### Formation energy, volume per atom and density of crystals that contain silicon

Calculations with PBEsol in VASP gave the formation energy, volume per atom and density listed here for 19 crystals that contain silicon. Unlike the other columns, the mean atomic mass follows directly from each formula.

```
crystal     structure  formation energy (eV/atom)  volume per atom (Å³)  density (g/cm³)  mean atomic mass (u)
Zr4SiGe3         Pmm2                     -0.5916                  20.6              6.1                  76.4
TiTaSi2        Pmc2_1                     -0.6826                  14.7              8.0                  71.2
ZrHfSi2Ge2         C2                     -0.6031                  16.7              7.8                  78.5
ScIrSi3          I4mm                     -0.6842                  16.1              6.6                  64.3
Mg3Si2GeN6       P31m                     -0.8141                  11.2              3.5                  23.8
Si9Pb           I-4m2                      0.1354                  21.6              3.5                  46.0
YPt2Si2        I4/mmm                     -1.0886                  16.8             10.6                 107.0
Si4SnC5         I-4m2                      0.0076                  11.4              4.3                  29.1
Si7Pb9             Cm                      0.4384                  30.7              7.0                 128.8
EuPd2Si2       I4/mmm                     -0.9124                  17.2              8.1                  84.2
GeSiC2         P6_3mc                      0.0541                  11.1              4.7                  31.2
ZnAu2SiS4      Pmn2_1                     -0.3605                  20.1              6.4                  77.0
ZrPt4MoSi6         Pm                     -0.7191                  15.2             10.3                  94.7
LaIn3Si2       P6/mmm                     -0.0135                  23.5              6.4                  89.9
SiSn3Se8         C2/m                     -0.1703                  24.5              5.7                  84.7
NaCdSi         P4/nmm                      0.1013                  22.5              4.0                  54.5
ZrSi3Ge2C2        R3m                      0.0891                  14.8              4.8                  43.1
Mg8Si3Ge        Pm-3m                     -0.1901                  21.2              2.3                  29.3
ZrSi3O8            P3                     -2.9507                  18.6              2.3                  25.3
```

A higher density is, as a rule, accompanied by a higher mean atomic mass. The tendency does not hold for TiTaSi2 and SiSn3Se8. Although the density of TiTaSi2, 8.0 g/cm³, is higher than that of SiSn3Se8, 5.7 g/cm³, its mean atomic mass of 71.2 u is lower than the 84.7 u of SiSn3Se8. Density is mean atomic mass divided by volume per atom. The atoms of SiSn3Se8 are heavier on average than those of TiTaSi2, but their volume per atom is larger, 24.5 Å³ against 14.7 Å³. This makes SiSn3Se8 the less dense of the two. The same holds for ZrHfSi2Ge2 and LaIn3Si2: although the density of ZrHfSi2Ge2 is higher, at 7.8 g/cm³ against 6.4 g/cm³ for LaIn3Si2, the mean atomic mass of ZrHfSi2Ge2 is lower, at 78.5 u against 89.9 u. The volume per atom of LaIn3Si2 is 23.5 Å³, against 16.7 Å³ for ZrHfSi2Ge2. This explains why LaIn3Si2 is the less dense crystal despite its heavier atoms, since density is mean atomic mass over volume per atom.